Below are 21 crystals of space group Pm that contain germanium. Their mean nearest-neighbour distance, longitudinal speed of sound, formation energy and Debye temperature were calculated using SevenNet-0 as implemented in SevenNet.

```
crystal,mean nearest-neighbour distance (Å),longitudinal speed of sound (km/s),formation energy (eV/atom),elastic Debye temperature (K)
NiPd2PtGe4,2.475,3.90,-0.42,190.5
Ni2PdPtGe4,2.416,4.19,-0.40,227.2
Ti2TaPd3SiGe2,2.536,4.57,-0.68,243.7
Pt2Ru2Si3Ge,2.455,3.96,-0.62,245.6
NiPtSiGe,2.393,4.36,-0.51,250.0
Ni2Pt2Si3Ge,2.406,4.51,-0.55,259.8
Ni3PtSi2Ge2,2.356,4.67,-0.46,270.4
CoPtSiGe,2.345,4.46,-0.54,274.2
Zr3WSi2Ge2,2.616,5.09,-0.62,278.6
Ti2TaPd3Si2Ge,2.539,4.96,-0.74,287.3
Ni8Si3Ge5,2.342,5.03,-0.37,300.2
NiRuSiGe,2.402,5.25,-0.44,311.8
HfCo2Si4Ge,2.335,5.04,-0.35,313.6
Co5Ni3Si3Ge5,2.338,5.43,-0.37,351.6
Si3Ge2SnC2,2.050,5.61,0.29,368.9
Co2Ni2Si3Ge,2.314,5.92,-0.48,376.4
Co3IrSi3Ge,2.332,5.63,-0.52,384.3
ZrHfGe2O8,1.856,5.00,-2.47,400.4
Lu2SiGeO7,1.772,5.26,-2.97,417.4
Si3Ge2SnN8,1.786,7.79,-0.52,569.9
Si2GeSnO8,1.851,8.79,-2.06,768.5
```

In most cases a crystal with a higher longitudinal speed of sound also has a higher Debye temperature. The tendency does not hold for NiRuSiGe against ZrHfGe2O8: the longitudinal speed of sound is higher for NiRuSiGe (5.25 km/s against 5.00 km/s), whereas its Debye temperature is lower (311.8 K against 400.4 K).